Please find below the mean nearest-neighbour distance and band gap of 7 crystals of space group Pm that contain nitrogen, which I calculated with PBE in VASP. The column for mean atomic mass requires no calculation, since it follows from the formula.

| crystal | mean atomic mass (u) | mean nearest-neighbour distance (Å) | band gap (eV) |
|---|---|---|---|
| Pb3P2N2 | 102 | 2.341 | 0.000 |
| TaW5N6 | 99 | 2.193 | 0.000 |
| ScGa3In2N6 | 47 | 2.020 | 0.651 |
| ScGa2InN4 | 44 | 2.009 | 1.436 |
| Zr3HfSi2N8 | 44 | 1.904 | 1.849 |
| HfGe2N4 | 54 | 1.891 | 1.280 |
| B3As3N8 | 26 | 1.655 | 0.925 |

There is a general tendency for the mean nearest-neighbour distance to be larger where the mean atomic mass is higher. This does not hold for HfGe2N4 and ScGa2InN4. The mean atomic mass of HfGe2N4 is higher, at 54 u against 44 u, but its mean nearest-neighbour distance is smaller, at 1.891 Å against 2.009 Å. The largest mean nearest-neighbour distance belongs to Pb3P2N2 (2.341 Å), and the smallest mean nearest-neighbour distance to B3As3N8 (1.655 Å).